## Calculated defect formation energy and maximum shift of a host atom of point defects in crystals that contain tantalum

The table lists the defect formation energy and maximum shift of a host atom of 15 point defects in crystals that contain tantalum. All values were calculated with PET-OMat-S in UPET 0.3.1.

\begin{tabular}{lrrrr}
\hline
crystal & crystal structure & defect & defect formation energy (eV) & max. shift of a host atom (Å) \\
\hline
LuYTa2O8 & C2 & Lu interstitial, cell of 25 atoms & 3.223 & 0.332 \\
HfTiTa2Si8 & Pm & Si vacancy (site 5 of 8), cell of 23 atoms & 0.323 & 0.364 \\
TaIr3 & Cu3Au type & C interstitial, cell of 33 atoms & 2.005 & 0.073 \\
TiTaSi2 & R-3m & H interstitial, cell of 29 atoms & 0.889 & 0.166 \\
TaNbCN & P3m1 & Ta vacancy, cell of 35 atoms & 1.804 & 0.181 \\
YTaO4 & P2/c & Y-on-Ta antisite, cell of 24 atoms & 3.943 & 0.372 \\
Zr3Ta2C5 & R-3m & Zr vacancy (site 2 of 2), cell of 29 atoms & 6.204 & 0.061 \\
TiTaC2 & P4/mmm & C vacancy (next to 2 Ta and 4 Ti), cell of 31 atoms & 0.553 & 0.107 \\
TaWMo2N4 & P2/m & Mo vacancy (site 1 of 2), cell of 31 atoms & 0.630 & 0.134 \\
TaV2 & cubic Laves & V vacancy, cell of 23 atoms & 2.628 & 0.154 \\
Ti4TaNb2Al9 & Pmmm & Ta-on-Nb antisite (site 1 of 2), cell of 32 atoms & 0.185 & 0.014 \\
TaWMoN3 & R3 & Ta-on-Mo antisite, cell of 24 atoms & -1.525 & 0.020 \\
Ti3TaSi8 & Cm & Si vacancy (site 1 of 6), cell of 23 atoms & 0.571 & 0.245 \\
TaFe2 & cubic Laves & Fe vacancy, cell of 23 atoms & 2.038 & 0.082 \\
TaCo6W & P-6m2 & N interstitial, cell of 25 atoms & 0.345 & 0.199 \\
\hline
\end{tabular}

The Y-on-Ta antisite in YTaO4 has the largest maximum shift of a host atom in the table, at 0.372 Å. The Ta-on-Nb antisite in Ti4TaNb2Al9 has the smallest, at 0.014 Å. No clear link between maximum shift of a host atom and defect formation energy appears here. Defect energies refer to neutral defects. The reference for added or removed atoms is the pure elements.